We calculated the band gaps for 6 crystals of space group I-42d that contain arsenic and collected the results in the table below. The method was WC, and the program was GPAW 26.7.0. We did not relax the structures in this step. They had already been relaxed with PBEsol. We did not calculate the mean atomic mass. It came straight from the formula of each crystal.

| crystal | mean atomic mass (u) | band gap (eV) |
|---|---|---|
| CdGeAs2 | 83.7 | 0.00 |
| GaInAs2 | 83.6 | 0.00 |
| ZnSnAs2 | 83.5 | 0.00 |
| GaAlAs2 | 61.6 | 1.18 |
| ZnSiAs2 | 60.8 | 1.06 |
| GaBAs2 | 57.6 | 0.77 |

Next we compared the mean atomic mass with the band gap. Crystals with a higher mean atomic mass mostly had a smaller band gap, though not in every case. The trend breaks for GaAlAs2 and GaBAs2. Although the mean atomic mass of GaAlAs2 is higher (61.6 u, compared with 57.6 u for GaBAs2), the band gap of GaAlAs2 is larger (1.18 eV, compared with 0.77 eV).